Films with (0001) faces: calculated band gap, surface energy, electron affinity and mean nearest-neighbour distance

The table below lists the band gap, surface energy, electron affinity and mean nearest-neighbour distance of 6 films with (0001) faces, calculated with PBE in VASP 6.6.1.

| crystal | crystal structure | film | band gap (eV) | surface energy (J/m²) | electron affinity (eV) | mean nearest-neighbour distance (Å) |
|---|---|---|---|---|---|---|
| MgSnO3(0001) | R-3 | 14.3 Å | 2.75 | 0.8 | 3.36 | 2.03 |
| TiZnO3(0001) | R-3 | 9.4 Å | 3.13 | 0.5 | 3.23 | 1.90 |
| CaMg2Sb2(0001) | P-3m1 | 7.6 Å | 1.47 | 0.5 | 2.57 | 2.88 |
| LiTaO3(0001) | R-3 | 9.7 Å | 4.46 | 0.2 | 2.27 | 1.95 |
| Na3P(0001) | P6_3/mmc | 13.2 Å | 0.46 | 0.3 | 2.19 | 2.90 |
| Li3Sb(0001) | P6_3/mmc | 8.3 Å | 1.11 | 0.4 | 2.03 | 2.66 |

Of all entries, LiTaO3(0001) shows the largest band gap, 4.46 eV, and Na3P(0001) the smallest, 0.46 eV. As a rule, though not without exceptions, crystals whose band gap is larger have a smaller mean nearest-neighbour distance. One departure from the trend involves CaMg2Sb2(0001) and Li3Sb(0001): CaMg2Sb2(0001) has the larger band gap of the two (1.47 eV versus 1.11 eV) but the larger mean nearest-neighbour distance (2.88 Å versus 2.66 Å). Separating the 3 crystals that contain oxygen from the others gives mean values of the band gap of 3.45 eV and 1.01 eV, respectively.